Using VASP with PBEsol, we calculated the Young's modulus, density, volume per atom and entropy at 298 K for 16 crystals that contain cadmium. The table shows what came out.

```
crystal      structure  Young's modulus (GPa)  density (g/cm³)  volume per atom (Å³)  entropy at 298 K (J/(K·mol of atoms))
CdTe       zinc blende                  38.12            5.823                  34.2                                     48
Cd3TeSe2         P-3m1                  71.33            7.213                  23.9                                     47
Cd4Te3Se            Cm                  37.07            5.790                  32.7                                     47
CdPb2SeS2        P-3m1                  66.53            7.591                  24.4                                     45
CdPb2S3          P-3m1                  70.30            7.310                  23.6                                     42
ZnCd3Se4            Cm                  46.07            5.586                  26.7                                     42
Sc2CdSe4           I-4                  21.42            4.293                  28.6                                     41
CdHgS2              Cm                  45.30            6.222                  25.2                                     40
Cd4TeS3             Cm                  42.83            5.185                  27.0                                     40
Cd4SeS3             Cm                  45.11            5.058                  25.6                                     38
LiCd             Fd-3m                  47.15            5.486                  18.1                                     35
MgCdSeS           P3m1                  43.28            4.058                  25.3                                     35
LiMgCdPd         F-43m                  72.51            6.286                  16.5                                     33
CdHgO2            R-3m                  35.78            8.706                  16.5                                     31
Mg2CdS3          I-4m2                  48.52            3.061                  23.3                                     29
Be2CdS3          I-4m2                 102.30            3.639                  17.2                                     22
```

The highest entropy at 298 K belongs to CdTe (48 J/(K·mol of atoms)). The lowest entropy at 298 K belongs to Be2CdS3 (22 J/(K·mol of atoms)). Crystals with a higher entropy at 298 K mostly have a larger volume per atom as well. Not every pair fits. Cd3TeSe2 has an entropy at 298 K of 47 J/(K·mol of atoms) and Cd4TeS3 one of 40 J/(K·mol of atoms), so the entropy at 298 K of Cd3TeSe2 is higher, but the volume per atom of Cd3TeSe2 is smaller: 23.9 Å³, compared with 27.0 Å³ for Cd4TeS3. The 4 crystals that contain tellurium have a mean entropy at 298 K of 46 J/(K·mol of atoms), the others one of 36 J/(K·mol of atoms).